# Calculated formation energy and net spin moment per atom of crystals that contain phosphorus

For 13 crystals that contain phosphorus, the table gives the formation energy and net spin moment per atom as calculated with PBE+U in VASP 6.6.1. Mean atomic masses are given by the formula of each crystal and are not calculated results.

| crystal | structure | formation energy (eV/atom) | mean atomic mass (u) | net moment per atom (μB) |
|---|---|---|---|---|
| Ni6SbPO12 | F-43m | −1.547 | 34.84 | 0.5 |
| MnCoP2O8 | P2_1/m | −2.259 | 25.32 | 0.0 |
| GdMnP | P-62m | −0.818 | 81.05 | 1.4 |
| Gd3Pd4As2P2 | Pmmm | −1.030 | 100.84 | 2.0 |
| GdCu8P4 | I4/m | −0.246 | 60.73 | 0.5 |
| EuZnP | P6_3/mmc | −0.740 | 82.77 | 2.4 |
| GdCo5As2P | Cmcm | −0.529 | 70.30 | 0.6 |
| V2Ni3P2O14 | P-1 | −2.011 | 26.85 | 0.2 |
| LaGdSiP9 | P2_1/m | −0.457 | 50.25 | 0.6 |
| Cs2Co2P2O7 | Imm2 | −2.130 | 42.89 | 0.0 |
| Gd3Al2Sb3P6 | I-43m | −0.029 | 76.92 | 1.6 |
| Cs2CoP2O7 | P-42_1m | −2.489 | 41.56 | 0.0 |
| ZnNi2P2O8 | Fddd | −2.041 | 28.67 | 0.0 |

A larger net spin moment per atom is, for the most part, accompanied by a higher mean atomic mass. The tendency does not hold for V2Ni3P2O14 and Cs2Co2P2O7. Although V2Ni3P2O14 has a larger net spin moment per atom (0.2 μB, compared with 0.0 μB), its mean atomic mass is lower: 26.85 u against 42.89 u.